### Results for crystals that contain nitrogen, mean nearest-neighbour distance and density

For 10 crystals that contain nitrogen, mean nearest-neighbour distance and density were computed with PBEsol, using VASP 6.6.1, and are collected below.

```
crystal	mean nearest-neighbour distance (Å)	density (g/cm³)
Sc3Al2BN6 (Cm)	1.8341	3.28
Al5GaN6 (P3m1)	1.8972	3.76
NbVCN (R3m)	2.0984	7.21
Al2GaBSb3N (Amm2)	2.1030	5.09
Ti3Nb2N5 (R-3m)	2.1285	6.78
AlGa7As6N2 (R3)	2.1394	5.76
VW3MoC4N (Cm)	2.1506	12.68
TiTaNb2N4 (R-3m)	2.1532	9.56
Hf2Nb3SiCN3 (Imm2)	2.2257	9.76
Zr2Hf3C4N (R3m)	2.2825	10.56
```

Looking down the mean nearest-neighbour distance column, the values run from 1.8341 Å for Sc3Al2BN6 to 2.2825 Å for Zr2Hf3C4N. There is a general tendency for a higher density to come with a larger mean nearest-neighbour distance. Not every pair follows the tendency. The density of NbVCN is higher than that of AlGa7As6N2 (7.21 g/cm³ versus 5.76 g/cm³), while its mean nearest-neighbour distance of 2.0984 Å is smaller than the 2.1394 Å of AlGa7As6N2.